Crystals of space group P4/mmm compared by bulk modulus, elastic constant C33 and Young's modulus

This memo covers 8 crystals of space group P4/mmm. Their bulk modulus, elastic constant C33 and Young's modulus come from MACE-MPA-0 calculations run in MACE and are given in the table that follows.

```
crystal,bulk modulus (GPa),C33 (GPa),Young's modulus (GPa)
Hg2Sn2Te3Se,39,59.61,40.8
InSb2BrO4,70,68.44,89.7
ZrZn4Bi2As2,50,78.73,38.4
Ti4CuPd,89,94.87,54.7
Ga2Fe,91,144.28,110.5
Mn2ZnNi3,150,180.19,153.5
LaLuAl2O6,194,347.20,304.9
NaLaNb2O6,186,348.37,151.8
```

Sorting by elastic constant C33 and by bulk modulus gives broadly similar orders, since crystals with a higher elastic constant C33 tend to have a higher bulk modulus. ZrZn4Bi2As2 and InSb2BrO4 go against this tendency. The elastic constant C33 of ZrZn4Bi2As2 (78.73 GPa) is higher than that of InSb2BrO4 (68.44 GPa), yet its bulk modulus (50 GPa) is lower than the bulk modulus of InSb2BrO4 (70 GPa).